Below are the density and shear modulus of 20 crystals of four elements. All values were calculated with PET-OMat-S in UPET.

| crystal | density (g/cm³) | shear modulus (GPa) |
|---|---|---|
| Al4Ni8BiSb3 (Cm) | 7.94 | 40.6 |
| B8Bi3SbAs4 (I-4m2) | 6.93 | 80.6 |
| LaZn2GaAs (P4/nmm) | 6.69 | 22.1 |
| Ga3InHg2Se8 (C2) | 5.71 | 17.0 |
| MnCoNi5Pt (Pmmm) | 10.66 | 84.2 |
| Fe2SbAsS2 (P2_1) | 6.61 | 95.5 |
| TaNi2PtSi4 (Pm) | 8.77 | 48.3 |
| HfTi2NbO8 (C222) | 5.31 | 39.7 |
| CoPtRuSi6 (Imm2) | 6.65 | 55.5 |
| La4Mn3FeSi4 (Pmm2) | 5.91 | 29.0 |
| TmFe2SiGe (I4mm) | 8.34 | 65.7 |
| BaLaNi2S6 (Fm-3m) | 4.99 | 18.1 |
| K4CdAsP (R3m) | 2.33 | 7.4 |
| VCo4Ni3Si4 (Pm) | 7.18 | 65.6 |
| Al3In2AsP4 (Imm2) | 3.62 | 38.6 |
| Cd4TeSe2S (Pmm2) | 5.24 | 15.4 |
| NiPt2IrSi4 (Pm) | 10.87 | 81.6 |
| Al2GaInNi4 (Pmmm) | 7.55 | 50.2 |
| Cd2GePbO6 (R3) | 7.86 | 60.3 |
| TaNb5As3P3 (Cm) | 7.86 | 97.4 |

Crystals with a higher shear modulus mostly have a higher density as well. Fe2SbAsS2 goes against this tendency: its shear modulus is higher than that of TaNi2PtSi4 (95.5 GPa against 48.3 GPa), yet its density is lower (6.61 g/cm³ against 8.77 g/cm³). Although B8Bi3SbAs4 and NiPt2IrSi4 are close in shear modulus (80.6 GPa against 81.6 GPa), their densities are clearly apart: 6.93 g/cm³ for B8Bi3SbAs4 and 10.87 g/cm³ for NiPt2IrSi4. The highest shear modulus belongs to TaNb5As3P3, at 97.4 GPa, while K4CdAsP has the lowest, at 7.4 GPa.